Table: change in volume per atom, substitution energy and distance to the site's neighbours of point defects in crystals that contain sulfur

Using UPET at the PET-OMat-S+D3(BJ) level, we calculated the change in volume per atom, substitution energy and distance to the site's neighbours of 20 point defects in crystals that contain sulfur. The values are listed below.

| crystal | crystal structure | defect | change in volume (%) | substitution energy (eV) | mean distance to neighbours (Å) |
|---|---|---|---|---|---|
| Zn2SeS | R3m | Cl-doped, cell of 32 atoms | 1.40 | 0.671 | 2.597 |
| MgCu2SiS4 | Pmn2_1 | B-doped, cell of 32 atoms | -2.34 | 0.898 | 1.935 |
| As2S3 | C2/m | Se-doped, cell of 30 atoms | 0.04 | 1.325 | 2.545 |
| Hf2Se3S | Pm | Te-doped, cell of 24 atoms | 1.45 | 0.851 | 2.870 |
| Sb2S3 | R-3m | Se-doped, cell of 35 atoms | 0.61 | 0.089 | 2.786 |
| GaInS2 | P6_3mc | Co-doped, cell of 32 atoms | -1.81 | 1.755 | 2.299 |
| Al2SeS | P-6m2 | C-doped, cell of 32 atoms | -2.10 | 5.087 | 1.987 |
| MgCd2S3 | P6_3mc | In-doped, cell of 36 atoms | 0.37 | 0.679 | 2.511 |
| Cd2SeS | P3m1 | Au-doped, cell of 36 atoms | -0.63 | 1.961 | 2.552 |
| PtSnSe2S2 | P2/m | Al-doped, cell of 24 atoms | 0.24 | -0.846 | 2.529 |
| MoS2 | P6_3/mmc | Nb-doped, cell of 24 atoms | 0.60 | -0.441 | 2.442 |
| ZnS | P6_3mc | Cr-doped, cell of 32 atoms | 0.13 | 1.305 | 2.342 |
| HfSeS | P3m1 | Ta-doped, cell of 27 atoms | -2.10 | 1.902 | 2.541 |
| TiSn2S6 | P-3m1 | Sb-doped, cell of 36 atoms | 1.65 | 2.973 | 2.580 |
| Sn3Se5S | P3m1 | Cl-doped, cell of 36 atoms | 0.29 | -0.722 | 2.812 |
| Zr2HfS6 | P-3m1 | Bi-doped, cell of 36 atoms | 1.82 | 4.924 | 2.687 |
| Ga3InSe3S | P3m1 | Pb-doped, cell of 32 atoms | 1.00 | 1.288 | 2.668 |
| Zn2In2S5 | R3m | Ga-doped, cell of 36 atoms | 0.65 | 0.989 | 2.358 |
| ZrSnSe2S2 | Pm | As-doped, cell of 24 atoms | -1.17 | 1.605 | 2.763 |
| WMoSe2S2 | P3m1 | Bi-doped, cell of 36 atoms | 1.32 | 1.759 | 2.854 |

Knowing the substitution energy of a crystal in this table tells us little about its change in volume per atom.

Each defect is neutral, and its energy is calculated with the pure elements as the source or sink of atoms.